Table of density and volume per atom: crystals of space group P4/mmm that contain sulfur

CHGNet 0.3.0 calculations in the chgnet package gave the density and volume per atom listed here for 6 crystals of space group P4/mmm that contain sulfur. Unlike the other columns, the mean atomic mass is fixed by the formula.

```
crystal   density (g/cm³)  mean atomic mass (u)  volume per atom (Å³)
Pb2TeS                7.5                 143.5                 31.58
Sn2TeS                5.8                  99.3                 28.55
Pb2SeS                7.6                 131.4                 28.54
CdPbS2                6.5                  95.9                 24.50
Ge2TeS                5.3                  76.2                 23.98
Na5NiSO2              2.3                  26.4                 18.87
```

Where the mean atomic mass is higher, the volume per atom tends to be larger too. Compare Pb2SeS and Sn2TeS: the mean atomic mass is 131.4 u against 99.3 u, so higher for Pb2SeS, but the volume per atom of Pb2SeS, 28.54 Å³, is smaller than the 28.55 Å³ of Sn2TeS. Down one group (Ge2TeS 23.98 Å³, Sn2TeS 28.55 Å³, Pb2TeS 31.58 Å³), the volume per atom increases at every step.